Calculations with PBEsol in Quantum ESPRESSO gave the bulk modulus and formation energy shown here. The table contains 7 crystals that contain antimony.

| crystal | structure | bulk modulus (GPa) | formation energy (eV/atom) |
|---|---|---|---|
| Ca2MgSbN | P4/mmm | 68 | -1.0275 |
| TiCoSb | half-Heusler | 158 | -0.6953 |
| K4CdSb2 | R-3m | 14 | -0.4017 |
| Al2SbP | P3m1 | 66 | -0.2661 |
| GaInSb2 | R3m | 46 | -0.0802 |
| B4SbAs3 | P-43m | 129 | 0.1227 |
| B2SbAs | R3m | 119 | 0.2378 |

No clear link between the formation energy and the bulk modulus appears in these data.